The table below lists the distance to the site's neighbours, substitution energy and density of states near the Fermi level of 7 vanadium-doped crystals, as calculated with r2SCAN in the unnamed plane-wave code.

| crystal | crystal structure | defect | mean distance to neighbours (Å) | substitution energy (eV) | DOS within 0.4 eV of the Fermi level (states/eV per atom) |
|---|---|---|---|---|---|
| Ti | hcp | V-doped, cell of 36 atoms | 2.87 | 0.56 | 1.10 |
| Ti5Si3 | P6_3/mcm | V-doped, cell of 48 atoms | 2.56 | 0.04 | 0.63 |
| MoN | WC type | V-doped, cell of 36 atoms | 2.13 | -2.04 | 0.54 |
| TiAg | P4/nmm | V-doped, cell of 32 atoms | 2.85 | 0.73 | 0.60 |
| TiTaSi4 | F222 | V-doped, cell of 36 atoms | 2.82 | 0.67 | 0.29 |
| WMo2C3 | P-6m2 | V-doped, cell of 24 atoms | 2.18 | 0.04 | 0.24 |
| Ti2Rh | I4/mmm | V-doped, cell of 27 atoms | 2.87 | 0.54 | 0.55 |

Among these crystals, V-doped TiAg has the highest substitution energy and V-doped MoN the lowest. A general tendency may be observed here: the higher the substitution energy, the larger, as a rule, the distance to the site's neighbours. Consider, as a counterexample, V-doped TiTaSi4 and V-doped Ti2Rh. The substitution energy is 0.67 eV for V-doped TiTaSi4 and 0.54 eV for V-doped Ti2Rh, whereas the distance to the site's neighbours is 2.82 Å and 2.87 Å, so the distance to the site's neighbours of V-doped TiTaSi4 is smaller despite its higher substitution energy.

The defects are taken to be neutral, and their energies refer to atoms exchanged with the pure elements.